The table lists the surface energy and mean nearest-neighbour distance of 12 films with (001) faces. All values were calculated with LDA in GPAW 26.7.0.

| crystal | crystal structure | film | surface energy (J/m²) | mean nearest-neighbour distance (Å) |
|---|---|---|---|---|
| SeS(001) | P4/mmm | 13.7 Å | 0.25 | 2.5787 |
| SnSe(001) | rock salt | 11.9 Å | 0.29 | 2.7420 |
| CuSe2(001) | Pa-3 | 9.0 Å | 0.39 | 2.3893 |
| NaF(001) | rock salt | 6.8 Å | 0.39 | 2.2531 |
| MnZnTe2(001) | Pnnm | 8.3 Å | 0.48 | 2.6833 |
| CdS(001) | rock salt | 13.5 Å | 0.48 | 2.6320 |
| SrS(001) | rock salt | 14.8 Å | 0.51 | 2.9309 |
| LiZn(001) | Fd-3m | 7.4 Å | 1.08 | 2.5470 |
| RuGe(001) | P2_13 | 4.8 Å | 1.62 | 2.3716 |
| MgSiO3(001) | Pnma | 7.1 Å | 1.76 | 1.8005 |
| TiSi2(001) | Cmcm | 5.3 Å | 2.03 | 2.4604 |
| Ta3Nb2(001) | C2/m | 15.4 Å | 2.70 | 2.7323 |

Of all crystals listed, Ta3Nb2(001) has the highest surface energy (2.70 J/m²). SeS(001) has the lowest surface energy (0.25 J/m²). No clear trend links the surface energy to the mean nearest-neighbour distance here. Splitting the table helps here. The 3 crystals that contain selenium average 0.31 J/m² in surface energy, and the rest average 1.23 J/m².